# Calculated gap between filled and empty levels, change in volume per atom and distance to the site's neighbours of selenium-doped crystals

Below are the gap between filled and empty levels, change in volume per atom and distance to the site's neighbours of 13 selenium-doped crystals. They were calculated with PBEsol. The program was the unnamed code.

| crystal | crystal structure | defect | gap between filled and empty levels (eV) | change in volume (%) | mean distance to neighbours (Å) |
|---|---|---|---|---|---|
| Th2SbIO2 | P4mm | Se-doped, cell of 24 atoms | 0.00 | -2.03 | 3.36 |
| Ga2In6As7P | Pm | Se-doped, cell of 32 atoms | 0.00 | 1.10 | 2.73 |
| Ba2In2O5 | Ima2 | Se-doped, cell of 36 atoms | 0.80 | 4.26 | 2.52 |
| SrZrO3 | Pnma | Se-doped, cell of 40 atoms | 2.89 | 3.47 | 2.49 |
| Cu2ZnSnS4 | I-4 | Se-doped, cell of 40 atoms | 0.37 | -0.15 | 2.47 |
| GaAgO2 | Pna2_1 | Se-doped, cell of 32 atoms | 0.00 | 3.72 | 2.39 |
| MgO | rock salt | Se-doped, cell of 54 atoms | 0.67 | 2.61 | 2.29 |
| SiN2 | Pa-3 | Se-doped, cell of 48 atoms | 2.30 | 2.57 | 2.07 |
| BN | wurtzite | Se-doped, cell of 48 atoms | 0.00 | 5.27 | 1.98 |
| Si3N4 | P31c | Se-doped, cell of 28 atoms | 2.37 | 3.02 | 1.96 |
| Al4C3 | R-3m | Se-doped, cell of 49 atoms | 0.00 | 1.60 | 1.81 |
| AgCSN | C2/c | Se-doped, cell of 32 atoms | 2.17 | 1.27 | 1.80 |
| K2BrClO6 | R3m | Se-doped, cell of 40 atoms | 0.16 | -0.32 | 1.68 |

In this table, the gap between filled and empty levels and the change in volume per atom show no clear relation. Consider the 4 crystals that contain nitrogen. Their gap between filled and empty levels has a mean of 1.71 eV. The other crystals have a mean gap between filled and empty levels of 0.54 eV.